Calculated values only: density, basal-plane Drude plasma energy and volume per atom of 9 crystals that contain aluminium, obtained with the unnamed code at the PBEsol level. Mean atomic mass follows from the chemical formula alone and is given for comparison.

| crystal | density (g/cm³) | mean atomic mass (u) | basal-plane Drude plasma energy (eV) | volume per atom (Å³) |
|---|---|---|---|---|
| Ta2AlRu3 (P4/mmm) | 13.0 | 115.3 | 4.777 | 14.7 |
| Ta2AlRu (I4/mmm) | 12.9 | 122.5 | 5.732 | 15.8 |
| AlRhRuW (P4mm) | 12.5 | 103.7 | 6.177 | 13.8 |
| TaAl2Ru (I-4m2) | 9.3 | 84.0 | 2.881 | 15.0 |
| Al3Ni2Rh (P-3m1) | 6.8 | 50.2 | 6.152 | 12.3 |
| LaAl2As2 (P-3m1) | 5.2 | 68.5 | 5.548 | 22.0 |
| Al2Ni (P-3m1) | 4.6 | 37.6 | 6.221 | 13.5 |
| TiAl (WC type) | 3.8 | 37.4 | 5.140 | 16.2 |
| Al2PN (R-3m) | 3.5 | 24.7 | 6.245 | 11.8 |

Of all entries, Al2PN has the highest basal-plane Drude plasma energy (6.245 eV) and TaAl2Ru the lowest (2.881 eV). Crystals with a larger volume per atom mostly have a lower basal-plane Drude plasma energy, though not in every case.

Not every pair fits. LaAl2As2 has 22.0 Å³ for the volume per atom and TaAl2Ru has 15.0 Å³, but the basal-plane Drude plasma energy of LaAl2As2 (5.548 eV) is higher than that of TaAl2Ru (2.881 eV). Averaged over the 3 crystals that contain tantalum, the basal-plane Drude plasma energy is 4.463 eV, against 5.914 eV for the rest.